**Calculated density of states near the Fermi level, degree of spin polarisation near the Fermi level and net spin moment per atom of crystals that contain manganese**

I have now computed density of states near the Fermi level, degree of spin polarisation near the Fermi level and net spin moment per atom for 13 crystals that contain manganese with vdW-DF-cx, running SIESTA 5.4.2, and the results are collected in the following table. The crystal structures used here had already been relaxed with PBEsol before I ran these calculations. The column of mean atomic mass is derived from the formula of each crystal rather than calculated.

\begin{tabular}{lrrrrr}
\hline
crystal & structure & DOS within 0.2 eV of the Fermi level (states/eV per atom) & degree of spin polarisation (\%) & net moment per atom (μB) & mean atomic mass (u) \\
\hline
MnPtTe2 & Pmma & 0.7 & 15.7 & 0.81 & 126.30 \\
MnCoIr & Imma & 1.3 & 11.6 & 1.69 & 102.03 \\
HfMnGe & P-62m & 0.9 & 22.8 & 0.65 & 102.02 \\
MnFeBi2O6 & R3 & 0.4 & 97.2 & 0.70 & 62.47 \\
Mn2CoGe & F-43m & 0.8 & 96.1 & 0.75 & 60.36 \\
MnFeCo2Ni4 & Pmm2 & 1.0 & 6.0 & 1.34 & 57.93 \\
MnFeCoNi & Pmm2 & 1.2 & 27.7 & 0.88 & 57.10 \\
Mn2FeNi3 & Pmmm & 1.2 & 30.3 & 1.04 & 56.97 \\
Mn2Fe2Ni & I4mm & 1.5 & 19.3 & 1.53 & 56.05 \\
MnCu2SnS4 & I-42m & 0.1 & 19.6 & 0.60 & 53.62 \\
MnAlFe2 & Heusler & 0.6 & 77.3 & 0.51 & 48.40 \\
Rb2MnAgF6 & Fm-3m & 0.2 & 100.0 & 0.40 & 44.77 \\
Mn2ZnO6 & P-31m & 0.4 & 100.0 & 0.44 & 30.14 \\
\hline
\end{tabular}

Broadly, a crystal with a larger net spin moment per atom has a lower degree of spin polarisation near the Fermi level in these results. The trend fails for Mn2CoGe and MnCu2SnS4. Mn2CoGe leads in net spin moment per atom, 0.75 μB to 0.60 μB, and yet its degree of spin polarisation near the Fermi level of 96.1 % is higher than the 19.6 % of MnCu2SnS4. The mean degree of spin polarisation near the Fermi level differs between the two groups, at 20.8 % for the 4 crystals that contain nickel and 60.0 % for all others.